# Crystals of the WC type: calculated mean nearest-neighbour distance, lattice parameter c and density

Using MACE 0.3.16 with MACE-MPA-0, I calculated the mean nearest-neighbour distance, lattice parameter c and density of 15 crystals of the WC type, as listed below. The mean atomic mass was not a result of the calculations but followed from the formula.

```json
[
  {"crystal": "MoP", "mean nearest-neighbour distance (Å)": 2.438, "c (Å)": 3.142, "density (g/cm³)": 7.4, "mean atomic mass (u)": 63.5},
  {"crystal": "LuZr", "mean nearest-neighbour distance (Å)": 3.309, "c (Å)": 5.377, "density (g/cm³)": 8.5, "mean atomic mass (u)": 133.1},
  {"crystal": "TaN", "mean nearest-neighbour distance (Å)": 2.226, "c (Å)": 2.835, "density (g/cm³)": 14.9, "mean atomic mass (u)": 97.5},
  {"crystal": "ScNb", "mean nearest-neighbour distance (Å)": 3.043, "c (Å)": 5.082, "density (g/cm³)": 5.6, "mean atomic mass (u)": 68.9},
  {"crystal": "WC", "mean nearest-neighbour distance (Å)": 2.192, "c (Å)": 2.874, "density (g/cm³)": 15.9, "mean atomic mass (u)": 97.9},
  {"crystal": "InAg", "mean nearest-neighbour distance (Å)": 2.979, "c (Å)": 4.624, "density (g/cm³)": 8.7, "mean atomic mass (u)": 111.3},
  {"crystal": "HfCr", "mean nearest-neighbour distance (Å)": 2.777, "c (Å)": 4.249, "density (g/cm³)": 10.8, "mean atomic mass (u)": 115.2},
  {"crystal": "ZrTe", "mean nearest-neighbour distance (Å)": 2.899, "c (Å)": 3.865, "density (g/cm³)": 7.8, "mean atomic mass (u)": 109.4},
  {"crystal": "MnCo", "mean nearest-neighbour distance (Å)": 2.449, "c (Å)": 3.987, "density (g/cm³)": 9.0, "mean atomic mass (u)": 56.9},
  {"crystal": "MnNi", "mean nearest-neighbour distance (Å)": 2.491, "c (Å)": 4.081, "density (g/cm³)": 8.6, "mean atomic mass (u)": 56.8},
  {"crystal": "AgPt", "mean nearest-neighbour distance (Å)": 2.800, "c (Å)": 4.851, "density (g/cm³)": 15.3, "mean atomic mass (u)": 151.5},
  {"crystal": "CrP", "mean nearest-neighbour distance (Å)": 2.305, "c (Å)": 2.890, "density (g/cm³)": 5.7, "mean atomic mass (u)": 41.5},
  {"crystal": "GaSb", "mean nearest-neighbour distance (Å)": 3.130, "c (Å)": 4.935, "density (g/cm³)": 6.7, "mean atomic mass (u)": 95.7},
  {"crystal": "WN", "mean nearest-neighbour distance (Å)": 2.168, "c (Å)": 2.872, "density (g/cm³)": 16.7, "mean atomic mass (u)": 98.9},
  {"crystal": "CrC", "mean nearest-neighbour distance (Å)": 2.029, "c (Å)": 2.614, "density (g/cm³)": 6.5, "mean atomic mass (u)": 32.0}
]
```

- There was a general tendency for a larger lattice parameter c to go with a larger mean nearest-neighbour distance.
- This did not hold for HfCr compared with ZrTe. With a larger lattice parameter c of 4.249 Å against 3.865 Å, HfCr still had a smaller mean nearest-neighbour distance, 2.777 Å against 2.899 Å.
- The mean nearest-neighbour distance ranged from 2.029 Å for CrC up to 3.309 Å for LuZr.